## Crystals that contain titanium: Poisson's ratio and longitudinal speed of sound

The values below are calculated, not measured. They give the Poisson's ratio and longitudinal speed of sound of 14 crystals that contain titanium, from PET-OMat-S runs in UPET 0.3.1.

| crystal | structure | Poisson's ratio | longitudinal speed of sound (km/s) |
|---|---|---|---|
| TiCo3Ni3W | Pmm2 | 0.280 | 5.9 |
| TiC | rock salt | 0.227 | 9.7 |
| TiCo2Mo | Cmmm | 0.366 | 5.8 |
| TiCrC2 | R-3m | 0.210 | 9.1 |
| ZrTiSi2 | Pmn2_1 | 0.240 | 7.2 |
| TiCdCu2Te4 | I-42m | 0.381 | 3.4 |
| Ti3Co4Pt | R-3m | 0.362 | 5.3 |
| Ti5Al3N8 | C2/m | 0.238 | 9.9 |
| TiNbCu2 | Pmmm | 0.365 | 5.0 |
| Hf3Ti3Cr2N8 | Immm | 0.281 | 6.8 |
| TiAl2Pt | P4/mmm | 0.324 | 5.0 |
| TiAlAg | P6_3/mmc | 0.282 | 5.4 |
| Hf4TiCrN6 | Cmmm | 0.257 | 6.2 |
| Zr2Ti3MoN6 | Cm | 0.285 | 8.0 |

TiCdCu2Te4 has the highest Poisson's ratio in the table, 0.381. TiCrC2 has the lowest, 0.210. The table shows a trend. When the longitudinal speed of sound is higher, the Poisson's ratio is mostly lower.

Compare TiCo2Mo and TiAl2Pt: longitudinal speed of sound 5.8 km/s and 5.0 km/s, Poisson's ratio 0.366 and 0.324. Here the crystal with the higher longitudinal speed of sound has the higher Poisson's ratio, against the trend. Compare Zr2Ti3MoN6 with TiCo3Ni3W as well. Their longitudinal speeds of sound are 8.0 km/s and 5.9 km/s, so the longitudinal speed of sound of Zr2Ti3MoN6 is higher. Their Poisson's ratios are 0.285 and 0.280. The Poisson's ratio of Zr2Ti3MoN6 is thus higher, which again goes against the trend. Of the crystals here, 3 contain chromium. For them the mean Poisson's ratio is 0.249, against 0.305 for the others.